This entry records calculated maximum gap near the Fermi level, change in volume per atom, substitution energy and distance to the site's neighbours for 12 tin-doped crystals. All values were obtained with PBE as implemented in VASP 6.6.1.

```
crystal     crystal structure                      defect  max. gap near the Fermi level (eV)  change in volume (%)  substitution energy (eV)  mean distance to neighbours (Å)
Al2CdTe4                  I-4  Sn-doped, cell of 35 atoms                                0.93                  2.01                     1.244                           2.9452
Zr2Rh2BiSb                R3m  Sn-doped, cell of 24 atoms                                1.04                 -0.41                    -0.009                           2.7649
AlAgSe2                 I-42d  Sn-doped, cell of 32 atoms                                0.51                  2.62                     1.909                           2.7234
Al2GaN3                    R3  Sn-doped, cell of 48 atoms                                2.66                  2.03                     3.480                           2.1454
Al2GaInN4                 R3m  Sn-doped, cell of 32 atoms                                0.96                  0.43                     0.744                           2.1048
Al3GaIn2N6                 Cm  Sn-doped, cell of 36 atoms                                1.08                  2.99                     4.174                           2.1016
AlNi2SbO6                  R3  Sn-doped, cell of 40 atoms                                0.35                  3.68                     4.612                           2.0984
BaTiO3                    R3m  Sn-doped, cell of 35 atoms                                2.60                  0.84                     4.695                           2.0784
LaAlO3                 I4/mcm  Sn-doped, cell of 40 atoms                                3.52                  3.20                     7.112                           2.0348
KNbF6                P4_2/mcm  Sn-doped, cell of 32 atoms                                5.34                  1.15                     7.795                           2.0032
LiBiF6                    R-3  Sn-doped, cell of 32 atoms                                2.98                  0.90                    -0.105                           2.0030
Li3PO4                 Pmn2_1  Sn-doped, cell of 32 atoms                                4.29                  5.59                     7.237                           1.9715
```

Sn-doped KNbF6 shows the largest maximum gap near the Fermi level, 5.34 eV, whereas Sn-doped AlNi2SbO6 shows the smallest, 0.35 eV. Crystals with a larger maximum gap near the Fermi level tend to have a smaller distance to the site's neighbours. Comparing Sn-doped Zr2Rh2BiSb with Sn-doped AlNi2SbO6 gives a counterexample. The maximum gap near the Fermi level is larger for Sn-doped Zr2Rh2BiSb (1.04 eV against 0.35 eV), while the distance to the site's neighbours is larger (2.7649 Å against 2.0984 Å). The same departure is seen for Sn-doped Al2GaN3 relative to Sn-doped Al3GaIn2N6. Although Sn-doped Al2GaN3 has the larger maximum gap near the Fermi level (2.66 eV against 1.08 eV for Sn-doped Al3GaIn2N6), its distance to the site's neighbours, 2.1454 Å, is larger than that of Sn-doped Al3GaIn2N6, which is 2.1016 Å. Of the crystals in the table, 7 contain aluminium. Their mean maximum gap near the Fermi level is 1.43 eV, while that of the other crystals is 3.25 eV.

The defect energies are for neutral defects, with atoms exchanged against the pure elements.